## Point defects in crystals that contain nitrogen: computed gap between filled and empty levels and maximum atomic spin moment

The following gap between filled and empty levels and maximum atomic spin moment of 17 point defects in crystals that contain nitrogen were calculated with the unnamed plane-wave code at the r2SCAN+D3(BJ)-ATM level. The geometries were relaxed with r2SCAN prior to these calculations.

| crystal | crystal structure | defect | gap between filled and empty levels (eV) | max. spin moment of an atom (μB) |
|---|---|---|---|---|
| Al3GaIn2N6 | P3m1 | Si-doped, cell of 36 atoms | 0.0 | 0.23 |
| YSc2In2N5 | Imm2 | C-doped, cell of 30 atoms | 0.1 | 0.48 |
| Ca2Mg4AsN3 | Cm | La-doped, cell of 30 atoms | 0.2 | 0.06 |
| Ta3NbN4O4 | Cm | Ta interstitial, cell of 37 atoms | 0.3 | 0.20 |
| AlGa3P2N2 | Cm | Al vacancy, cell of 31 atoms | 0.3 | 0.31 |
| YSc5In2N8 | R3m | Si-doped, cell of 48 atoms | 0.3 | 0.18 |
| ZnGeN2 | Pna2_1 | Cu-doped, cell of 32 atoms | 0.3 | 0.56 |
| ZnN6 | C2 | Cl interstitial, cell of 29 atoms | 0.3 | 0.14 |
| Ta3N5 | Cmcm | Re-doped, cell of 48 atoms | 0.4 | 0.88 |
| Sr6AlGaN6 | P-6 | C-doped, cell of 28 atoms | 0.5 | 0.46 |
| Sr6GaN5 | P6_3/mcm | C-doped, cell of 24 atoms | 0.6 | 0.42 |
| GaAlN2 | Cm | Al interstitial, cell of 37 atoms | 0.7 | 0.06 |
| SiGe5N8 | I-4 | N interstitial, cell of 29 atoms | 0.8 | 0.23 |
| ScAl2GaN4 | Pm | N interstitial, cell of 33 atoms | 0.9 | 0.21 |
| ScInN2 | Pmn2_1 | C-doped, cell of 32 atoms | 1.0 | 0.51 |
| Li2PNO2 | Cmc2_1 | N vacancy, cell of 47 atoms | 1.1 | 0.08 |
| NaNO3 | R-3c | N vacancy, cell of 29 atoms | 1.8 | 0.29 |

The table gives no sign of a systematic relation between maximum atomic spin moment and gap between filled and empty levels.